## Table of Poisson's ratio and formation energy for crystals of space group P312

The following table contains the Poisson's ratio and formation energy of 10 crystals of space group P312. None of the values are measured. They were obtained from calculations with r2SCAN in the unnamed code.

```json
[
  {"crystal": "SrMnWO6", "Poisson's ratio": 0.30, "formation energy (eV/atom)": -2.5523},
  {"crystal": "BaNbSbO6", "Poisson's ratio": 0.32, "formation energy (eV/atom)": -2.5519},
  {"crystal": "SrMnTeO6", "Poisson's ratio": 0.29, "formation energy (eV/atom)": -2.0520},
  {"crystal": "SrMnSO6", "Poisson's ratio": 0.29, "formation energy (eV/atom)": -1.9397},
  {"crystal": "SrMnSeO6", "Poisson's ratio": 0.29, "formation energy (eV/atom)": -1.8285},
  {"crystal": "SrBiSbO6", "Poisson's ratio": 0.30, "formation energy (eV/atom)": -1.7828},
  {"crystal": "Al10WMo", "Poisson's ratio": 0.19, "formation energy (eV/atom)": -0.2256},
  {"crystal": "NbAl10W", "Poisson's ratio": 0.20, "formation energy (eV/atom)": -0.2180},
  {"crystal": "TiAl10W", "Poisson's ratio": 0.23, "formation energy (eV/atom)": -0.1951},
  {"crystal": "TaAl10W", "Poisson's ratio": 0.20, "formation energy (eV/atom)": -0.1935}
]
```

A higher formation energy usually goes together with a lower Poisson's ratio in this table. A case that does not fit is that of SrBiSbO6 and SrMnTeO6. The formation energy is -1.7828 eV/atom for SrBiSbO6 and -2.0520 eV/atom for SrMnTeO6, and the Poisson's ratio is 0.30 and 0.29, so the crystal with the higher formation energy here has the higher Poisson's ratio.

Of all the entries, Al10WMo shows the lowest Poisson's ratio and BaNbSbO6 the highest, with values of 0.19 and 0.32 respectively. The 6 crystals that contain oxygen have a mean Poisson's ratio of 0.30, compared with 0.21 for the others.